Density, density of states near the Fermi level and volume per atom of crystals of two elements

Using SIESTA and PBE, the density, density of states near the Fermi level and volume per atom were calculated for 8 crystals of two elements. The results are tabulated below. Of the quantities listed, the mean atomic mass is the one determined by the formula and not by the calculations.

```json
[
  {"crystal": "MoB4", "structure": "Immm", "density (g/cm³)": 5.388, "DOS within 0.2 eV of the Fermi level (states/eV per atom)": 0.1, "mean atomic mass (u)": 27.84, "volume per atom (Å³)": 8.6},
  {"crystal": "MoP2", "structure": "C2/m", "density (g/cm³)": 5.868, "DOS within 0.2 eV of the Fermi level (states/eV per atom)": 0.3, "mean atomic mass (u)": 52.63, "volume per atom (Å³)": 14.9},
  {"crystal": "Ag3Au", "structure": "Cmmm", "density (g/cm³)": 12.195, "DOS within 0.2 eV of the Fermi level (states/eV per atom)": 0.3, "mean atomic mass (u)": 130.15, "volume per atom (Å³)": 17.7},
  {"crystal": "Cu2Au", "structure": "I4/mmm", "density (g/cm³)": 12.783, "DOS within 0.2 eV of the Fermi level (states/eV per atom)": 0.3, "mean atomic mass (u)": 108.02, "volume per atom (Å³)": 14.0},
  {"crystal": "ZrB", "structure": "rock salt", "density (g/cm³)": 5.745, "DOS within 0.2 eV of the Fermi level (states/eV per atom)": 0.6, "mean atomic mass (u)": 51.02, "volume per atom (Å³)": 14.7},
  {"crystal": "PtMo", "structure": "Pmma", "density (g/cm³)": 15.708, "DOS within 0.2 eV of the Fermi level (states/eV per atom)": 0.8, "mean atomic mass (u)": 145.52, "volume per atom (Å³)": 15.4},
  {"crystal": "CsN2", "structure": "I4/mmm", "density (g/cm³)": 3.393, "DOS within 0.2 eV of the Fermi level (states/eV per atom)": 0.8, "mean atomic mass (u)": 53.64, "volume per atom (Å³)": 26.3},
  {"crystal": "NaS", "structure": "zinc blende", "density (g/cm³)": 1.421, "DOS within 0.2 eV of the Fermi level (states/eV per atom)": 3.0, "mean atomic mass (u)": 27.52, "volume per atom (Å³)": 32.2}
]
```

- Among the crystals listed, NaS has the largest volume per atom, at 32.2 Å³, while MoB4 has the smallest, at 8.6 Å³.
- There is a general tendency for the volume per atom to increase along with the density of states near the Fermi level, with some departures from it.
- One departure concerns ZrB and Ag3Au. The density of states near the Fermi level is 0.6 states/eV per atom for ZrB and 0.3 states/eV per atom for Ag3Au, while the volume per atom is 14.7 Å³ and 17.7 Å³ respectively, so the volume per atom of ZrB is smaller despite the higher density of states near the Fermi level.
- The 3 crystals that contain molybdenum have a mean volume per atom of 13.0 Å³, compared with 21.0 Å³ for the others.